## Table of ionisation energy, electron affinity and band gap, films with (11-20) faces

Calculated ionisation energy, electron affinity and band gap for 10 films with (11-20) faces follow. Method: HSE06, program: VASP. All structures were relaxed with PBE before these calculations.

\begin{tabular}{lrrrrr}
\hline
crystal & crystal structure & film & ionisation energy (eV) & electron affinity (eV) & band gap (eV) \\
\hline
LuF3(11-20) & P-3m1 & 5.8 Å & 9.869 & 1.5 & 8.4 \\
SrCeO3(11-20) & P3m1 & 9.6 Å & 5.059 & 1.5 & 3.6 \\
SiGe3(11-20) & P3m1 & 10.0 Å, H-capped & 4.948 & 3.2 & 1.8 \\
CaMg2Bi2(11-20) & P-3m1 & 9.6 Å & 4.367 & 3.3 & 1.1 \\
Al2PN(11-20) & P3m1 & 5.2 Å & 5.905 & 3.6 & 2.3 \\
Ga2In2AsP3(11-20) & R3m & 8.2 Å & 5.609 & 3.6 & 2.0 \\
Cd2SeS(11-20) & P3m1 & 6.4 Å & 6.542 & 3.8 & 2.8 \\
In2SbP(11-20) & P3m1 & 6.7 Å & 5.400 & 4.1 & 1.3 \\
HgCdSe2(11-20) & P3m1 & 6.6 Å & 6.257 & 4.1 & 2.1 \\
ZnCdO2(11-20) & R3m & 6.9 Å & 6.728 & 4.5 & 2.2 \\
\hline
\end{tabular}

As a rule, the band gap is larger in crystals whose ionisation energy is higher. The tendency does not hold for HgCdSe2(11-20) and SrCeO3(11-20). Despite a higher ionisation energy (6.257 eV against 5.059 eV), HgCdSe2(11-20) has a smaller band gap, 2.1 eV against 3.6 eV. Of all entries, LuF3(11-20) shows the highest ionisation energy (9.869 eV) and CaMg2Bi2(11-20) the lowest (4.367 eV).